For 8 crystals that contain mercury, we worked out the Fermi velocity and minimum optical phonon frequency. The method was PBE, and the program was CP2K. The table shows the values.

| crystal | structure | mean Fermi velocity (×10⁵ m/s) | min. optical phonon at Γ (cm⁻¹) |
|---|---|---|---|
| ScHgGe | half-Heusler | 4.317 | 125 |
| Hg2Pt | antifluorite | 10.298 | 83 |
| HgAsSe2 | R-3m | 7.120 | 58 |
| HgSnSe2 | R-3m | 6.323 | 57 |
| InHg | R-3m | 11.772 | 54 |
| LaHg2 | P6/mmm | 5.133 | 36 |
| HgPbTe2 | R-3m | 6.222 | 35 |
| Hg2Bi | P6/mmm | 9.149 | -26 |

The highest Fermi velocity belongs to InHg, with 11.772 ×10⁵ m/s. The lowest Fermi velocity belongs to ScHgGe, with 4.317 ×10⁵ m/s. The Fermi velocity does not tell us much about the minimum optical phonon frequency in this table. There is no clear pattern.

In the table, a negative phonon frequency stands for an imaginary frequency. An imaginary frequency means that the structure is not stable in this form.